Computed band gaps for a set of crystals that contain sulfur

The table lists 13 crystals that contain sulfur with their band gaps, calculated with B3PW91 in PySCF. Relaxation of the structures had been done with PBE in advance. The mean atomic mass requires no calculation beyond the formula.

```
crystal       structure  mean atomic mass (u)  band gap (eV)
CaS           rock salt                    36            4.3
ZnS              P6_3mc                    49            3.4
ZnS            wurtzite                    49            3.4
ZnS         zinc blende                    49            3.3
Tl3SbS3             R3m                   119            2.6
Cd2HgS3            Imm2                    87            1.6
Pb4SeS3           Pm-3m                   125            1.3
Hg2Pb2Se3S           Pm                   136            1.3
Pb2SeS           P4/mmm                   131            1.2
Pb2TeS           P4/mmm                   144            1.1
Pb4Te3S           Pm-3m                   155            1.0
SnPbTeS             R3m                   121            1.0
SnPbSeS             R3m                   109            0.8
```

A higher mean atomic mass tends to go with a smaller band gap, though not in every case. Hg2Pb2Se3S and SnPbSeS run against this. Hg2Pb2Se3S has the higher mean atomic mass (136 u against 109 u), but its band gap, 1.3 eV, is larger than the 0.8 eV of SnPbSeS. Tl3SbS3 (mean atomic mass 119 u, band gap 2.6 eV) and SnPbTeS (mean atomic mass 121 u, band gap 1.0 eV) match in the one property but not in the other.